**Calculated distance to the site's neighbours, substitution energy, gap between filled and empty levels and change in volume per atom of selenium-doped crystals**

For 10 selenium-doped crystals, we calculated the distance to the site's neighbours, substitution energy, gap between filled and empty levels and change in volume per atom with r2SCAN as implemented in the unnamed plane-wave code.

| crystal | crystal structure | defect | mean distance to neighbours (Å) | substitution energy (eV) | gap between filled and empty levels (eV) | change in volume (%) |
|---|---|---|---|---|---|---|
| TiAl2O5 | Cmcm | Se-doped, cell of 48 atoms | 2.360 | 5.87 | 2.40 | 5.45 |
| ZnAg2SiS4 | Pc | Se-doped, cell of 32 atoms | 2.516 | 0.35 | 2.17 | 0.89 |
| Sr3Ti2O7 | I4/mmm | Se-doped, cell of 48 atoms | 2.410 | 5.51 | 1.73 | 3.83 |
| MgZn3O4 | P3m1 | Se-doped, cell of 32 atoms | 2.339 | 3.35 | 0.84 | 4.69 |
| Ga6PN5 | Cm | Se-doped, cell of 24 atoms | 2.406 | 2.34 | 0.00 | 6.73 |
| Cu4SnP10 | R3m | Se-doped, cell of 30 atoms | 2.395 | 1.02 | 0.00 | 0.25 |
| YN | rock salt | Se-doped, cell of 54 atoms | 2.660 | 1.35 | 0.00 | 2.08 |
| Ga4Sb2AsP | Pm | Se-doped, cell of 32 atoms | 2.589 | 0.42 | 0.00 | 1.68 |
| GaB5As6 | Cm | Se-doped, cell of 36 atoms | 2.148 | 1.70 | 0.00 | 0.38 |
| GaAlN2 | P3m1 | Se-doped, cell of 48 atoms | 2.308 | 5.30 | 0.00 | 3.80 |

On the whole, the change in volume per atom and the substitution energy rise together, with a larger change in volume per atom mostly matching a higher substitution energy. A departure from this pattern appears for Se-doped Ga6PN5 and Se-doped Sr3Ti2O7. The change in volume per atom is larger for Se-doped Ga6PN5 (6.73 %) than for Se-doped Sr3Ti2O7 (3.83 %), yet the substitution energy is lower for Se-doped Ga6PN5 (2.34 eV) than for Se-doped Sr3Ti2O7 (5.51 eV). Across the table, the change in volume per atom spans from 0.25 % for Se-doped Cu4SnP10 up to 6.73 % for Se-doped Ga6PN5.

All defects are neutral. Their energies refer to atoms exchanged with the pure elements.